Crystals of space group Cm that contain silicon: formation energy, density and mean nearest-neighbour distance

This entry records formation energy, density and mean nearest-neighbour distance for 9 crystals of space group Cm that contain silicon. None of the values are measured: each comes from an r2SCAN calculation in VASP 6.6.1.

```
crystal,formation energy (eV/atom),density (g/cm³),mean nearest-neighbour distance (Å)
W3MoSi7Ge,-0.283,9.312,2.587
Si7Sn3C2,0.393,4.370,2.148
Si7Ge3Sn2,0.120,3.956,2.420
SiSn7,0.079,5.380,2.728
Co2NiRuSi8,-0.379,5.278,2.309
Ni7PtSi8,-0.498,6.992,2.282
Si3SnC2,0.556,3.920,1.968
Ni3SiSn3,-0.164,8.104,2.499
Si7GeC6,0.457,3.347,1.855
```

On the whole, crystals with a higher density have a lower formation energy. The tendency is not without exceptions. Compare W3MoSi7Ge and Ni7PtSi8. Although W3MoSi7Ge has the higher density (9.312 g/cm³, with 6.992 g/cm³ for Ni7PtSi8), its formation energy is higher, at −0.283 eV/atom against −0.498 eV/atom. Mean formation energy: 0.469 eV/atom for the 3 crystals that contain carbon, −0.188 eV/atom for all the others.